Calculated effective electron mass and effective hole mass for crystals that contain cadmium

Calculated values of effective electron mass and effective hole mass are given for 14 crystals that contain cadmium. The calculations used PBE+D3(BJ) in Quantum ESPRESSO. The mean atomic mass column follows directly from each formula and was not calculated.

```
crystal           electron mass (mₑ)  hole mass (mₑ)  mean atomic mass (u)
ZnCd2Te3 (I-4m2)                 0.1             0.2                 112.2
Cd6SeS5 (P3m1)                   0.1             0.4                  76.1
CdHgI4 (P-4m2)                   0.2             0.5                 136.8
Cd2SbPS6 (Cm)                    0.2             0.8                  57.0
CdHgI2Br2 (Pmm2)                 0.2             0.6                 121.1
CdHgBr4 (P-4m2)                  0.3             0.8                 105.4
CdHgBr4 (C2/m)                   0.3             1.0                 105.4
CdH2O2 (P-3m1)                   0.3             1.2                  29.3
ZnCdBr2Cl2 (Cm)                  0.3             1.1                  68.1
MgCd2SnO4 (Amm2)                 0.3             0.7                  54.0
CdHgCl4 (C2/m)                   0.4             1.3                  75.8
Cd2HgCl6 (C2/m)                  0.5             1.6                  70.9
Ba3CdF8 (Pm-3m)                  0.6             3.3                  56.4
CdSn3O4 (P4mm)                   0.9             0.9                  66.6
```

Values of effective hole mass range from 0.2 mₑ for ZnCd2Te3 to 3.3 mₑ for Ba3CdF8. Where the effective hole mass is larger, the effective electron mass is mostly larger too. CdH2O2 and CdSn3O4 run against this: CdH2O2 has the larger effective hole mass (1.2 mₑ against 0.9 mₑ), yet its effective electron mass is smaller, 0.3 mₑ against 0.9 mₑ.